# Calculated change in volume per atom, distance to the site's neighbours, maximum gap near the Fermi level and substitution energy of point defects in crystals that contain tellurium

Here we look at 10 point defects in crystals that contain tellurium. For each one, PBE calculations in VASP gave the change in volume per atom, distance to the site's neighbours, maximum gap near the Fermi level and substitution energy shown in the table.

```
crystal     crystal structure                                                               defect  change in volume (%)  mean distance to neighbours (Å)  max. gap near the Fermi level (eV)  substitution energy (eV)
GeSn2Te2S                P3m1                                           Sb-doped, cell of 24 atoms                  1.60                            3.034                                0.37                      0.58
ZnCdTe2                   R3m                                            I-doped, cell of 28 atoms                  2.16                            3.033                                0.64                      0.77
AlCuTe2                 I-42d                                           Cd-doped, cell of 32 atoms                  0.93                            2.816                                0.97                      0.51
Zn6TeS5                  P3m1                                           Sb-doped, cell of 36 atoms                  2.74                            2.797                                0.29                      2.99
HgTe                   P3_221                                           Zn-doped, cell of 24 atoms                 −1.14                            2.660                                0.61                     −0.36
Cd2TeSe                 P-4m2                                           As-doped, cell of 32 atoms                 −0.30                            2.628                                0.29                      1.78
AlGaAg2Te4                I-4                                           Si-doped, cell of 32 atoms                  0.52                            2.619                                0.33                      1.83
Cd4TeSe3                 P3m1  P-doped, +2.4% biaxial strain in the (0001) plane, cell of 32 atoms                 −0.19                            2.565                                0.35                      2.10
Cd5Te4S                   R3m                                            P-doped, cell of 30 atoms                 −2.21                            2.529                                0.34                      1.47
Cu3TeS3Cl                 R3m  O-doped, +0.8% biaxial strain in the (0001) plane, cell of 32 atoms                 −2.35                            1.983                                0.50                      0.56
```

- As a rule, the larger the change in volume per atom, the larger the distance to the site's neighbours, though not without exceptions.
- Not every pair follows this. For Sb-doped Zn6TeS5 and Sb-doped GeSn2Te2S the change in volume per atom is 2.74 % and 1.60 %, and the distance to the site's neighbours is 2.797 Å and 3.034 Å, so Sb-doped Zn6TeS5 has the larger change in volume per atom but the smaller distance to the site's neighbours.
- The same happens with Si-doped AlGaAg2Te4 and Zn-doped HgTe: the change in volume per atom of Si-doped AlGaAg2Te4 is larger (0.52 % against −1.14 %), but its distance to the site's neighbours of 2.619 Å is smaller than the 2.660 Å of Zn-doped HgTe.
- Start with the extremes: the change in volume per atom is largest for Sb-doped Zn6TeS5, at 2.74 %, and smallest for O-doped Cu3TeS3Cl, at −2.35 %.

The defect energies are for neutral defects, with atoms exchanged with the pure elements.